The following 7 crystals of four elements were calculated with LAK in VASP, and the table reports their densities of states near the Fermi level. The crystal structures used here had previously been relaxed with PBEsol. The mean atomic mass given in the table is derived from the composition alone.

```
crystal    structure  mean atomic mass (u)  DOS within 0.2 eV of the Fermi level (states/eV per atom)
Ta2Nb2WP5       R-3m                 88.64                                                      0.667
Y2MgNiAu        Cmmm                 91.56                                                      0.675
CoPtRuSi6       Imm2                 58.18                                                      0.179
ZrHf2C2N       P-3m1                 81.04                                                      0.146
HfNiSiGe      Pmn2_1                 84.47                                                      0.290
LaScNiO4        I4mm                 43.79                                                      0.103
Li2YB2C       I4/mmm                 22.74                                                      0.274
```

In general, the density of states near the Fermi level rises with the mean atomic mass, though not in every case. The trend does not hold for ZrHf2C2N and Li2YB2C. Although the mean atomic mass of ZrHf2C2N is higher (81.04 u compared with 22.74 u), its density of states near the Fermi level of 0.146 states/eV per atom is lower than the 0.274 states/eV per atom of Li2YB2C.